# Table of density and volume per atom for crystals of space group Pmmm that contain oxygen

The density and volume per atom of 15 crystals of space group Pmmm that contain oxygen were calculated with MACE-MPA-0+D3(BJ), using MACE 0.3.16, and are given in the table. Mean atomic mass is taken from the formula alone. These calculations do not show whether all of these crystals can be made. Some exist only on paper.

| crystal | density (g/cm³) | mean atomic mass (u) | volume per atom (Å³) |
|---|---|---|---|
| HfTiO4 | 6.954 | 48 | 11.55 |
| HfSiO4 | 7.238 | 45 | 10.35 |
| SrCaTiSnO6 | 5.160 | 39 | 12.56 |
| BaSrZrTiO6 | 5.611 | 46 | 13.61 |
| Si2GeSnO8 | 5.483 | 31 | 9.48 |
| BaSrHfTiO6 | 6.804 | 55 | 13.36 |
| SiGeO4 | 5.221 | 27 | 8.73 |
| TiSiO4 | 4.203 | 23 | 9.21 |
| ZrHf2TiO8 | 7.072 | 52 | 12.21 |
| BaSrZrSnO6 | 6.118 | 53 | 14.41 |
| BaZrHfPbO6 | 8.043 | 71 | 14.66 |
| ZrSnO4 | 5.925 | 46 | 12.80 |
| SiGeSn2O8 | 6.146 | 39 | 10.49 |
| SnSiO4 | 5.684 | 35 | 10.26 |
| ZrSiO4 | 4.758 | 31 | 10.66 |

Density tends to be higher where mean atomic mass is higher. One exception: the mean atomic mass of BaSrZrSnO6 is higher than that of HfSiO4, 53 u against 45 u, yet its density, 6.118 g/cm³, is lower than 7.238 g/cm³. Although its atoms are heavier, BaSrZrSnO6 is less dense than HfSiO4. The reason is its larger volume per atom, 14.41 Å³ against 10.35 Å³. BaSrZrTiO6 is another exception: its mean atomic mass is higher than that of SiGeSn2O8 (46 u against 39 u), yet its density is lower (5.611 g/cm³ against 6.146 g/cm³). Volume per atom: 13.61 Å³ for BaSrZrTiO6, 10.49 Å³ for SiGeSn2O8. Because of this, BaSrZrTiO6 is less dense than SiGeSn2O8 even though its atoms are heavier. In the series TiSiO4 4.203 g/cm³, ZrSiO4 4.758 g/cm³, HfSiO4 7.238 g/cm³, one element moves down its group and density increases at every step. For the 5 crystals that contain hafnium, mean density is 7.222 g/cm³. For all others it is 5.431 g/cm³. Density spans from 4.203 g/cm³ for TiSiO4 to 8.043 g/cm³ for BaZrHfPbO6.